# Band gap, effective hole mass and effective electron mass of crystals of four elements

We consider 12 crystals of four elements. Their band gap, effective hole mass and effective electron mass were calculated at the r2SCAN+D4 level with VASP and are listed in the table. All structures used here were relaxed beforehand with PBE+D3(BJ).

| crystal | band gap (eV) | hole mass (mₑ) | electron mass (mₑ) |
|---|---|---|---|
| In4TeSeS2 (P3m1) | 0.4 | 0.33 | 0.113 |
| In6TeSe4S (Cm) | 0.8 | 0.22 | 0.114 |
| Ga2In4Se5S (Cm) | 0.9 | 0.24 | 0.128 |
| BiSbTeSe2 (R3m) | 0.6 | 0.13 | 0.144 |
| Ga3InSe3S (P3m1) | 1.1 | 0.30 | 0.147 |
| Bi2Sb2Te3Se3 (Pm) | 0.5 | 0.13 | 0.148 |
| GaInSeS (Pm) | 1.1 | 0.31 | 0.150 |
| InSb3Se3S3 (R3m) | 0.4 | 0.48 | 0.192 |
| Al8Te3Se3S2 (P3m1) | 1.0 | 0.33 | 0.543 |
| Sb4TeSe3S2 (Cm) | 0.4 | 0.33 | 0.568 |
| LuAgH2F2 (R3m) | 2.3 | 0.57 | 0.581 |
| Li2Be2CS (P4mm) | 1.9 | 0.78 | 0.770 |

A larger effective hole mass is mostly accompanied by a larger effective electron mass in this set, though not in every case. An example that departs from the trend is In4TeSeS2. Its effective hole mass of 0.33 mₑ lies above the 0.13 mₑ of Bi2Sb2Te3Se3, yet its effective electron mass is smaller: 0.113 mₑ against 0.148 mₑ. A mean effective electron mass of 0.141 mₑ is found for the 6 crystals that contain indium, compared with 0.459 mₑ for the rest.